### Crystals of space group Pmmn compared by density and mean nearest-neighbour distance

We calculated the density and mean nearest-neighbour distance of 11 crystals of space group Pmmn with MACE-MPA-0, running the calculations in MACE. The table gathers the results. The mean atomic mass in the table is not a result of the calculations. It follows directly from the chemical formula.

```json
[
  {"crystal": "MgSn", "density (g/cm³)": 4.8, "mean atomic mass (u)": 72, "mean nearest-neighbour distance (Å)": 3.04},
  {"crystal": "YAlN2", "density (g/cm³)": 5.1, "mean atomic mass (u)": 36, "mean nearest-neighbour distance (Å)": 2.13},
  {"crystal": "SrCu2O3", "density (g/cm³)": 5.3, "mean atomic mass (u)": 44, "mean nearest-neighbour distance (Å)": 2.03},
  {"crystal": "CoRuSi4", "density (g/cm³)": 5.4, "mean atomic mass (u)": 45, "mean nearest-neighbour distance (Å)": 2.32},
  {"crystal": "HfTiSi2", "density (g/cm³)": 7.3, "mean atomic mass (u)": 71, "mean nearest-neighbour distance (Å)": 2.62},
  {"crystal": "TiNi2Ge", "density (g/cm³)": 7.8, "mean atomic mass (u)": 59, "mean nearest-neighbour distance (Å)": 2.51},
  {"crystal": "FeNi3", "density (g/cm³)": 8.6, "mean atomic mass (u)": 58, "mean nearest-neighbour distance (Å)": 2.49},
  {"crystal": "NbNi2Ge", "density (g/cm³)": 8.7, "mean atomic mass (u)": 71, "mean nearest-neighbour distance (Å)": 2.48},
  {"crystal": "Ni3Sb", "density (g/cm³)": 9.6, "mean atomic mass (u)": 74, "mean nearest-neighbour distance (Å)": 2.57},
  {"crystal": "HfTaSi2", "density (g/cm³)": 10.4, "mean atomic mass (u)": 104, "mean nearest-neighbour distance (Å)": 2.63},
  {"crystal": "PtRu5", "density (g/cm³)": 13.8, "mean atomic mass (u)": 117, "mean nearest-neighbour distance (Å)": 2.64}
]
```

- Sort the rows by mean atomic mass and the mean nearest-neighbour distance mostly climbs along with it, so a higher mean atomic mass usually means a larger mean nearest-neighbour distance.
- The trend breaks for HfTaSi2 and MgSn: HfTaSi2 has a higher mean atomic mass (104 u, against 72 u for MgSn), but the mean nearest-neighbour distance of HfTaSi2 is smaller, at 2.63 Å against 3.04 Å.
- The largest mean nearest-neighbour distance belongs to MgSn (3.04 Å), the smallest to SrCu2O3 (2.03 Å).